The table below lists the elastic constant C12, elastic constant C11 and formation energy of 13 crystals of space group P6_3/mmc that contain arsenic. All values were calculated with PBEsol in VASP.

```
crystal   C12 (GPa)  C11 (GPa)  formation energy (eV/atom)
BaLiAs        16.91      82.46                     -1.0035
SrAl2As2      33.66     113.43                     -0.6500
KHgAs         41.29      86.39                     -0.3611
BaAuAs        49.00     128.75                     -0.9513
Li2CuAs       49.84     159.10                     -0.5183
CaAgAs        71.50     144.13                     -0.7597
CaAuAs        90.73     164.83                     -0.8854
ZrAs          91.34     185.29                     -1.2176
SrRhAs       110.29     166.13                     -0.7883
Nb2SiAs      114.84     229.91                     -0.5115
Nb2AsC       116.07     359.46                     -0.7495
Nb2BAs       124.01     323.53                     -0.7581
CeIrAs       214.31     230.38                     -0.9835
```

The elastic constant C12 ranged from 16.91 GPa for BaLiAs to 214.31 GPa for CeIrAs. Crystals with a higher elastic constant C11 tended to have a higher elastic constant C12 as well. An exception to this was Nb2AsC: its elastic constant C11 (359.46 GPa) was higher than that of CeIrAs (230.38 GPa), but its elastic constant C12 (116.07 GPa) was lower than that of CeIrAs (214.31 GPa). Nb2SiAs and CeIrAs had almost the same elastic constant C11 (229.91 GPa and 230.38 GPa), but their elastic constant C12 differed clearly, at 114.84 GPa and 214.31 GPa.